For 6 iodine vacancies, we collect here the gap between filled and empty levels, maximum atomic spin moment and defect formation energy as obtained from PBEsol calculations carried out in VASP.

| crystal | crystal structure | defect | gap between filled and empty levels (eV) | max. spin moment of an atom (μB) | defect formation energy (eV) |
|---|---|---|---|---|---|
| K3I2Cl | C2/m | I vacancy, +2.4% biaxial strain in the (11-20) plane, cell of 23 atoms | 0.00 | 0.01 | 3.664 |
| SrLi4Se2I2 | P4/mmm | I vacancy (8-fold site), cell of 35 atoms | 0.00 | 0.01 | 3.719 |
| CsI | rock salt | I vacancy, cell of 31 atoms | 0.04 | 0.01 | 0.261 |
| Ba2SbI | P3m1 | I vacancy, cell of 35 atoms | 0.21 | 0.02 | 3.653 |
| KICl2 | P2_1/c | I vacancy (2-fold site), cell of 31 atoms | 0.25 | 0.29 | 1.643 |
| BaIF | P4/nmm | I vacancy, cell of 23 atoms | 0.40 | 0.03 | 3.658 |

In most cases, a crystal with a larger maximum atomic spin moment than another also has a larger gap between filled and empty levels. Among the departures from this tendency is the I vacancy in KICl2. Its maximum atomic spin moment of 0.29 μB exceeds the 0.03 μB of the I vacancy in BaIF, whereas its gap between filled and empty levels (0.25 eV) is smaller than the 0.40 eV found for the I vacancy in BaIF.

Each defect is treated as neutral, and its energy is defined relative to the pure elements, with which atoms are exchanged.